## Shear modulus, elastic constant C11, minimum direct gap and bulk modulus of crystals of three elements

The table below lists the shear modulus, elastic constant C11, minimum direct gap and bulk modulus of 12 crystals of three elements, calculated with r2SCAN+D3(BJ) in GPAW 26.7.0.

| crystal | shear modulus (GPa) | C11 (GPa) | minimum direct gap (eV) | bulk modulus (GPa) |
|---|---|---|---|---|
| AlGa2P3 (I-4m2) | 54.71 | 176.8 | 2.1 | 93.2 |
| GaAlP2 (P-4m2) | 53.76 | 175.1 | 2.0 | 93.0 |
| HfTiS4 (P3m1) | 24.95 | 152.3 | 0.7 | 41.1 |
| HfSeS (P-3m1) | 25.82 | 139.6 | 1.3 | 36.9 |
| SnSeS (P-3m1) | 21.56 | 123.3 | 1.3 | 34.5 |
| Zn4TeS3 (P3m1) | 32.54 | 117.4 | 0.8 | 71.4 |
| GaInS2 (P-6m2) | 19.59 | 98.7 | 1.5 | 34.2 |
| ZnHgSe2 (P6_3mc) | 19.30 | 80.5 | 0.3 | 58.2 |
| HgCdTe2 (P3m1) | 13.46 | 61.4 | 0.3 | 42.2 |
| LiInS2 (I-42d) | 17.63 | 53.0 | 2.7 | 42.7 |
| CsPbI3 (cubic perovskite) | 8.34 | 43.0 | 1.6 | 17.7 |
| LiInTe2 (I-42d) | 11.90 | 36.6 | 2.0 | 28.2 |

If you separate the 3 crystals that contain indium from the others, the mean minimum direct gap comes to 2.1 eV for them and 1.2 eV for the rest. I don't see a clear connection between the minimum direct gap and the shear modulus in these results.